Computed net spin moments per atom for a set of crystals that contain oxygen

The table below lists the net spin moments per atom of 10 crystals that contain oxygen, as calculated with r2SCAN in VASP. The crystal structures used here had previously been relaxed with PBE+U. The mean atomic mass in the table is not a calculated result but follows from the chemical formula.

| crystal | net moment per atom (μB) | mean atomic mass (u) |
|---|---|---|
| V2Pb3O7 (Ccce) | 0.001 | 69.6 |
| CrAg6O5 (Cmcm) | 0.154 | 64.9 |
| Ba3YNiO6 (R-3c) | 0.091 | 59.6 |
| RbV2BiO7 (Pmc2_1) | 0.000 | 46.2 |
| Sr3VO4F (I4/mcm) | 0.222 | 44.1 |
| Nb2Mn2Ni2O9 (P-3c1) | 0.000 | 37.1 |
| Mn3CoCu2O8 (P2/c) | 0.714 | 34.2 |
| K4Ni2O5 (P2_1/c) | 0.000 | 32.2 |
| MgCr3O7 (R-3) | 0.545 | 26.6 |
| CaLi2V2O7 (Cmcm) | 0.000 | 22.3 |

No tendency linking the mean atomic mass to the net spin moment per atom could be identified from these data.